The 10 crystals that contain tellurium in the following table are characterised by their elastic constant C44, bulk modulus and density, each value being the result of a calculation with r2SCAN+D3(BJ) in the unnamed code.

| crystal | C44 (GPa) | bulk modulus (GPa) | density (g/cm³) |
|---|---|---|---|
| Al2TeSe (R3m) | 8 | 27 | 3.9 |
| Ga2TeSe (P-6m2) | 9 | 28 | 5.2 |
| CdTe (wurtzite) | 11 | 42 | 5.8 |
| ZrTeSe (P-3m1) | 12 | 30 | 5.9 |
| WTeSe (P-6m2) | 19 | 48 | 9.5 |
| BiSbTeSe2 (R3m) | 19 | 33 | 6.9 |
| AgInTe2 (I-42d) | 20 | 44 | 5.9 |
| Cd3TeS2 (I-4m2) | 21 | 55 | 5.2 |
| Zn3CdTe4 (P-43m) | 29 | 49 | 5.7 |
| PtTeSe (P-3m1) | 29 | 53 | 9.9 |

The elastic constant C44 broadly follows the bulk modulus, so that crystals whose bulk modulus is higher tend to have an elastic constant C44 that is higher too. A departure from this tendency is seen for Cd3TeS2 and Zn3CdTe4. Of the two, Cd3TeS2 has the higher bulk modulus, 55 GPa compared with 49 GPa, whereas its elastic constant C44, 21 GPa, is lower than the 29 GPa of Zn3CdTe4.